The elastic constant C44 and elastic constant C11 of crystals of space group P-6m2

For 10 crystals of space group P-6m2, the elastic constant C44 and elastic constant C11 were calculated with MACE-MPA-0 in MACE 0.3.16, and the results are collected in the following table.

```
crystal,C44 (GPa),C11 (GPa)
CdCu2Sn,26,81.3
La2GaInNi8,48,173.1
W2MoN3,190,734.5
Ge3Sn,24,101.2
Y2MnNiO6,80,193.0
Al2Ni7Pb2,15,190.2
Nb2AsP,144,269.4
Al2GaInS6,34,116.4
In2AuSn,4,31.2
In3Pd8Sn,13,178.8
```

- The elastic constant C11 tends to be higher where the elastic constant C44 is higher.
- The tendency does not hold for CdCu2Sn and In3Pd8Sn. Here CdCu2Sn has the higher elastic constant C44 (26 GPa, against 13 GPa for In3Pd8Sn), but its elastic constant C11, 81.3 GPa, is lower than the 178.8 GPa found for In3Pd8Sn.
- Al2GaInS6 and Al2Ni7Pb2 constitute a further case in which the tendency is not obeyed. Despite the higher elastic constant C44 of Al2GaInS6 (34 GPa, as against 15 GPa), the elastic constant C11 calculated for Al2GaInS6, 116.4 GPa, is lower than the 190.2 GPa of Al2Ni7Pb2.
- Among the crystals listed, W2MoN3 has the highest elastic constant C44, at 190 GPa, whereas the lowest elastic constant C44, 4 GPa, belongs to In2AuSn.
- The 4 crystals that contain tin have a mean elastic constant C44 of 17 GPa, while the mean for the remaining crystals is 85 GPa.